### Table of band gap, surface energy, density of states near the Fermi level and mean nearest-neighbour distance for films that contain gallium

Please find below the band gap, surface energy, density of states near the Fermi level and mean nearest-neighbour distance of 6 films that contain gallium, which I calculated with LDA in GPAW 26.7.0.

```
crystal        crystal structure    film  band gap (eV)  surface energy (J/m²)  DOS within 0.2 eV of the Fermi level (states/eV per atom)  mean nearest-neighbour distance (Å)
YTi2Ga4(101)              I4/mmm   4.2 Å          0.000                   1.70                                                      1.637                               2.5931
NaZn2Ga2(100)             I4/mmm   5.9 Å          0.000                   0.77                                                      0.407                               2.5539
TiNbGa2(110)                Pmmm   9.1 Å          0.000                   1.83                                                      0.839                               2.6929
Nb2GaC(10-10)           P6_3/mmc  13.4 Å          0.000                   3.16                                                      0.532                               2.2793
Mn3Ga(0001)             P6_3/mmc   6.1 Å          0.000                   2.16                                                      1.347                               2.3538
MnCrGa2(110)             Heusler   6.2 Å          0.000                   1.83                                                      0.872                               2.5041
```

The mean nearest-neighbour distance and the surface energy tend to move in opposite directions: crystals with a larger mean nearest-neighbour distance mostly show a lower surface energy. An exception can be seen in TiNbGa2(110), whose mean nearest-neighbour distance (2.6929 Å) is larger than that of NaZn2Ga2(100) (2.5539 Å), while its surface energy (1.83 J/m²) is higher than that of NaZn2Ga2(100) (0.77 J/m²). Of the crystals in the table, TiNbGa2(110) has the largest mean nearest-neighbour distance, at 2.6929 Å, and Nb2GaC(10-10) has the smallest mean nearest-neighbour distance, at 2.2793 Å.